### Calculated elastic constant C13, elastic constant C12, shear modulus and Poisson's ratio for crystals that contain germanium

This memo reports elastic constant C13, elastic constant C12, shear modulus and Poisson's ratio for 9 crystals that contain germanium. All values come from PBEsol calculations in GPAW.

| crystal | C13 (GPa) | C12 (GPa) | shear modulus (GPa) | Poisson's ratio |
|---|---|---|---|---|
| Ge4Se3S (P4/mmm) | 6.42 | 65 | 50.8 | 0.2029 |
| K2GeF6 (P-3m1) | 13.99 | 22 | 13.1 | 0.3051 |
| Ge2SnTe2Se (P3m1) | 29.28 | 22 | 28.8 | 0.2343 |
| Ge4TeSe3 (R3m) | 30.13 | 26 | 32.1 | 0.2251 |
| ZnBeGeSnP4 (I-4) | 57.46 | 57 | 49.8 | 0.2442 |
| CdGeN2 (I-42d) | 138.01 | 128 | 70.6 | 0.3108 |
| MgGeN2 (I-42d) | 138.64 | 104 | 77.8 | 0.2888 |
| GeC3 (P-4m2) | 142.98 | 43 | 230.5 | 0.1694 |
| WGe (WC type) | 208.21 | 125 | 106.7 | 0.2872 |

- Crystals that contain selenium, 3 in all, average 38 GPa in elastic constant C12, against 80 GPa for the remainder.
- A higher elastic constant C12 usually goes with a higher shear modulus in this set.
- The trend fails for CdGeN2 against GeC3: CdGeN2 leads in elastic constant C12 (128 GPa against 43 GPa), but its shear modulus is lower (70.6 GPa against 230.5 GPa).